Calculations with the unnamed code at the r2SCAN level supply the formation energy and lattice parameter a of the 7 crystals of space group Pm-3m that contain boron assembled in the table.

| crystal | formation energy (eV/atom) | a (Å) |
|---|---|---|
| Zr4BN3 | -1.67 | 4.6559 |
| TaNb3B4 | -0.69 | 4.6022 |
| Ta3NbB4 | -0.71 | 4.5894 |
| Ti4BN3 | -1.64 | 4.2893 |
| Ti3AlB | -0.45 | 4.2566 |
| LaB6 | -0.63 | 4.1523 |
| YB6 | -0.47 | 4.0889 |

The lattice parameter a spans the range from 4.0889 Å for YB6 to 4.6559 Å for Zr4BN3. The data suggest that the formation energy is generally lower in crystals whose lattice parameter a is larger. One pair that goes against it is TaNb3B4 and Ti4BN3. Although TaNb3B4 has the larger lattice parameter a, 4.6022 Å compared with 4.2893 Å, its formation energy of -0.69 eV/atom is higher than the -1.64 eV/atom of Ti4BN3.